The table lists ionisation energy, band gap and electron affinity for 7 films that contain oxygen. We compute every value with HISS, running the unnamed code. We don't relax the structures in these runs. That step uses r2SCAN, a different method, and happens first.

| crystal | crystal structure | film | ionisation energy (eV) | band gap (eV) | electron affinity (eV) |
|---|---|---|---|---|---|
| SiO2(101) | P4_12_12 | 4.1 Å | 10.312 | 8.41 | 1.906 |
| NiAsO4(110) | I4_1md | 13.2 Å | 9.330 | 2.01 | 7.323 |
| BiVO4(101) | I4_1/a | 9.3 Å | 7.429 | 4.43 | 2.997 |
| AuO(110) | P2_1/c | 14.0 Å | 7.072 | 0.69 | 6.381 |
| Cu2O(311) | Pn-3m | 6.4 Å | 5.837 | 2.38 | 3.455 |
| Mg4NiO5(100) | C2/m | 8.6 Å | 4.414 | 0.87 | 3.544 |
| Sr2FeO3(010) | Immm | 7.6 Å | 3.927 | 2.74 | 1.184 |

If we compare any two crystals, the one with the larger electron affinity most often has the smaller band gap. One exception shows up with SiO2(101) and Sr2FeO3(010): SiO2(101) has the larger electron affinity (1.906 eV against 1.184 eV), and still its band gap is larger, 8.41 eV against 2.74 eV. If we scan the electron affinity column, NiAsO4(110) comes out on top and Sr2FeO3(010) ends up at the bottom.